Calculated mean nearest-neighbour distance, band gap and ionisation energy for films that contain sulfur

We calculated the mean nearest-neighbour distance, band gap and ionisation energy of 13 films that contain sulfur with r2SCAN, using the unnamed plane-wave code. The results are collected in the table.

| crystal | crystal structure | film | mean nearest-neighbour distance (Å) | band gap (eV) | ionisation energy (eV) |
|---|---|---|---|---|---|
| KBiS2(11-20) | R-3m | 10.4 Å | 2.81 | 1.439 | 4.46 |
| InTlS2(100) | I4/mcm | 7.7 Å | 2.68 | 1.700 | 6.33 |
| Cd4PbS5(010) | C2/m | 5.8 Å | 2.66 | 0.221 | 4.89 |
| SnSeS(110) | Imma | 8.0 Å | 2.56 | 1.001 | 6.05 |
| Cd6TeS5(100) | C2 | 6.3 Å | 2.51 | 1.899 | 5.80 |
| Cd3Hg2SeS4(100) | I-4m2 | 8.3 Å | 2.50 | 1.290 | 5.84 |
| MgCdS2(11-20) | P3m1 | 12.2 Å | 2.44 | 2.806 | 6.50 |
| MgHgS2(010) | Cm | 10.3 Å | 2.44 | 2.044 | 6.24 |
| ZnAlPS(11-20) | R3m | 17.2 Å | 2.31 | 2.244 | 6.05 |
| MgZn4S5(11-20) | R3m | 5.8 Å | 2.28 | 3.238 | 6.34 |
| LiCuS(11-20) | P6_3/mmc | 5.8 Å | 2.25 | 2.288 | 5.40 |
| Al2S3(10-10) | R-3c | 7.0 Å | 2.25 | 3.035 | 6.27 |
| Ca6Zn4S5F10(11-20) | – | 10 Å, Zn at the surface | 2.16 | 3.044 | 6.70 |

On the whole, the band gap tended to be larger where the ionisation energy was higher. The trend did not hold for InTlS2(100) and LiCuS(11-20): InTlS2(100) had the higher ionisation energy (6.33 eV, against 5.40 eV for LiCuS(11-20)), but its band gap, 1.700 eV, was smaller than that of LiCuS(11-20), 2.288 eV. Taking only the 3 crystals that contain zinc gave a mean ionisation energy of 6.36 eV. The other crystals averaged 5.78 eV.